For this screening we calculated the distance to the site's neighbours, density of states near the Fermi level and change in volume per atom of 11 point defects in crystals that contain carbon using PBEsol as implemented in Quantum ESPRESSO, and the results are collected in the table.

| crystal | crystal structure | defect | mean distance to neighbours (Å) | DOS within 0.4 eV of the Fermi level (states/eV per atom) | change in volume (%) |
|---|---|---|---|---|---|
| FeCO3 | R-3c | 25% B | 1.3749 | 0.621 | -0.3 |
| Ti8Al4CN3 | P-3m1 | 16.7% O | 2.1031 | 0.445 | -0.2 |
| CrW2MoC4 | Pmm2 | 12.5% Re | 2.1688 | 0.215 | -0.4 |
| TiNbC2 | R-3m | 12.5% B | 2.2168 | 0.301 | 1.2 |
| HfTiC | Cmmm | Zr-doped, cell of 24 atoms | 2.2444 | 0.624 | 1.8 |
| Zr4TiCN4 | Immm | 25% O | 2.3005 | 0.393 | 0.3 |
| MoSiC2 | P3m1 | P-doped, cell of 48 atoms | 2.3350 | 0.457 | 1.6 |
| Ti5NbC3N3 | Cm | 16.7% Se | 2.4212 | 0.338 | 6.3 |
| Hf2Nb2PC2N | I4/mmm | O-doped, cell of 32 atoms | 2.4237 | 0.401 | 0.6 |
| HfTa2C3 | P-3m1 | 5.56% P | 2.4438 | 0.282 | 2.5 |
| HfNbCN | R3m | Si-doped, +1.5% biaxial strain in the (0001) plane, cell of 28 atoms | 2.4499 | 0.329 | 2.1 |

The largest distance to the site's neighbours belongs to Si-doped HfNbCN and the smallest distance to the site's neighbours to FeCO3 with 25% B, with 2.4499 Å and 1.3749 Å respectively. The distance to the site's neighbours and the change in volume per atom follow each other fairly well. A larger distance to the site's neighbours usually means a larger change in volume per atom. Compare O-doped Hf2Nb2PC2N with Zr-doped HfTiC: the distance to the site's neighbours is larger for O-doped Hf2Nb2PC2N (2.4237 Å against 2.2444 Å), while the change in volume per atom is smaller (0.6 % against 1.8 %). The same happens with Zr4TiCN4 with 25% O and TiNbC2 with 12.5% B. Although Zr4TiCN4 with 25% O has the larger distance to the site's neighbours of the two (2.3005 Å versus 2.2168 Å), its change in volume per atom is smaller, with 0.3 % for Zr4TiCN4 with 25% O against 1.2 % for TiNbC2 with 12.5% B. Close in distance to the site's neighbours (2.4212 Å and 2.4499 Å), Ti5NbC3N3 with 16.7% Se and Si-doped HfNbCN still end up well apart in change in volume per atom (6.3 % and 2.1 %).